# Table of minimum direct gap and electron affinity for films that contain oxygen

The following table gives minimum direct gap and electron affinity for 6 films that contain oxygen, as calculated by GPAW 26.7.0 at the LDA level. Input structures: relaxed with r2SCAN.

| crystal | crystal structure | film | minimum direct gap (eV) | electron affinity (eV) |
|---|---|---|---|---|
| BaWO4(001) | I4_1/a | 12.5 Å | 4.3 | 2.813 |
| HfO2(001) | P4_2/mnm | 9.6 Å | 3.9 | 2.419 |
| Mg5ZnO6(010) | Cmmm | 6.3 Å | 3.4 | 2.442 |
| SiO2(001) | rutile | 6.7 Å | 2.5 | 4.625 |
| Al4GeO8(001) | C2/m | 15.2 Å | 2.1 | 4.795 |
| ZnSn2O3(100) | C2/m | 4.4 Å | 0.9 | 4.048 |

Crystals with a larger minimum direct gap tend to have a smaller electron affinity. BaWO4(001) departs from the tendency relative to HfO2(001): minimum direct gap 4.3 eV against 3.9 eV, electron affinity 2.813 eV against 2.419 eV. Its electron affinity is thus larger although its minimum direct gap is larger. The largest value of electron affinity belongs to Al4GeO8(001) (4.795 eV), the smallest to HfO2(001) (2.419 eV).